Mean nearest-neighbour distance and formation energy were calculated for 15 crystals that contain sulfur with SevenNet-l3i5 in SevenNet and are collected below. Note on mean atomic mass: derived from the formula only.

| crystal | structure | mean atomic mass (u) | mean nearest-neighbour distance (Å) | formation energy (eV/atom) |
|---|---|---|---|---|
| Lu2HgS4 | spinel | 96.97 | 2.62 | -1.5267 |
| Al2CuS2O2 | Imma | 30.52 | 2.06 | -1.4422 |
| ZrHf3S8 | Pmm2 | 73.60 | 2.56 | -1.3310 |
| K4HfCS6 | Imm2 | 44.94 | 2.39 | -0.9814 |
| NaInS2 | Pna2_1 | 50.48 | 2.55 | -0.8821 |
| Zn7Te2Se2S3 | Imm2 | 69.07 | 2.44 | -0.6551 |
| LiMn4CuS8 | F-43m | 39.05 | 2.30 | -0.6494 |
| TaPb2SbS6 | C2/m | 90.95 | 2.57 | -0.5237 |
| SrCdPb2S6 | I-42m | 80.68 | 2.59 | -0.4382 |
| ZnCdHg2S4 | Amm2 | 88.40 | 2.47 | -0.4138 |
| Ta2NbPS10 | Pmm2 | 57.60 | 2.29 | -0.4108 |
| InAgS2 | Aem2 | 71.70 | 2.48 | -0.4023 |
| Sn6TeSe2S3 | P4/mmm | 91.17 | 2.96 | -0.3630 |
| HgPbS2 | R-3m | 117.98 | 2.86 | -0.2461 |
| HgS | P6_3mc | 116.33 | 2.60 | -0.1377 |

Range of mean nearest-neighbour distance: from 2.06 Å for Al2CuS2O2 to 2.96 Å for Sn6TeSe2S3. In most rows a larger mean nearest-neighbour distance goes with a higher mean atomic mass. Exception: ZrHf3S8 has the larger mean nearest-neighbour distance (2.56 Å vs 2.47 Å for ZnCdHg2S4), but its mean atomic mass is lower (73.60 u vs 88.40 u). SrCdPb2S6 and HgS: nearly equal mean nearest-neighbour distance (2.59 Å, 2.60 Å), clearly different mean atomic mass (80.68 u, 116.33 u).

Not all of these crystals are necessarily makeable. This type of calculation does not decide that, and some exist only on paper.